Computed density and maximum atomic spin moment across crystals that contain ruthenium

Table of density and maximum atomic spin moment, calculated with PBE in VASP, covering 11 crystals that contain ruthenium. Mean atomic masses were taken from the formulae and are not outputs of the runs.

```
crystal             mean atomic mass (u)  density (g/cm³)  max. spin moment of an atom (μB)
CoAgRu2 (Pmmm)                     92.24            10.82                              0.89
Co2Cu4PtRu (P4mm)                  83.53            11.13                              1.71
Zn2RhRu (Heusler)                  83.69            10.03                              0.61
Ca2HfRuO6 (C2/m)                   45.57             6.10                              1.41
NbRuPb2O6 (P4/mcc)                 70.44             8.94                              0.61
Ca2ScRuO6 (R-3)                    32.22             4.36                              1.95
Ta3Ru3N4 (P4mm)                    90.21            12.83                              0.52
CrRu2Si (Heusler)                  70.56             9.08                              2.13
Fe2RuBiO6 (R3)                     51.77             7.25                              3.63
TiRuPb2O6 (P4/mmm)                 65.93             8.75                              0.53
La2VRuO6 (P4/mmm)                  52.58             7.11                              1.30
```

The highest density in the table is that of Ta3Ru3N4 (12.83 g/cm³), the lowest that of Ca2ScRuO6 (4.36 g/cm³). There is a general tendency here for a higher mean atomic mass to go with a higher density.

Compare CoAgRu2 with Co2Cu4PtRu: CoAgRu2 has the higher mean atomic mass (92.24 u against 83.53 u) but the lower density (10.82 g/cm³ against 11.13 g/cm³). Split by whether they contain oxygen: 6 crystals do, with a mean density of 7.08 g/cm³, and the rest average 10.78 g/cm³.

Not all of these crystals need be possible to make. The calculations do not settle that, and some exist only on paper.